The table below lists the density of states near the Fermi level and lattice parameter c of 7 crystals of space group Cmcm. All values were calculated with LDA in the unnamed code.

```
crystal  DOS within 0.2 eV of the Fermi level (states/eV per atom)  c (Å)
CrB                                                          0.650   2.87
Si2Te                                                        0.207   3.81
YGe                                                          0.491   3.87
CaGe                                                         0.440   3.93
Ge2Te                                                        0.150   3.98
BaGe                                                         0.311   4.17
Sn2Te                                                        0.148   4.38
```

Broadly, the lattice parameter c moves against the density of states near the Fermi level: a higher density of states near the Fermi level mostly goes with a smaller lattice parameter c. Compare CaGe with Si2Te: the density of states near the Fermi level of CaGe is higher (0.440 states/eV per atom against 0.207 states/eV per atom), while its lattice parameter c is larger (3.93 Å against 3.81 Å). This runs against the tendency. The density of states near the Fermi level ranges from 0.148 states/eV per atom for Sn2Te to 0.650 states/eV per atom for CrB. A mean density of states near the Fermi level of 0.168 states/eV per atom is found for the 3 crystals that contain tellurium, against 0.473 states/eV per atom for all other crystals in the table. Consider Si2Te 0.207 states/eV per atom, Ge2Te 0.150 states/eV per atom, Sn2Te 0.148 states/eV per atom. Here one element moves down its group while the rest stay the same, and the density of states near the Fermi level decreases each time.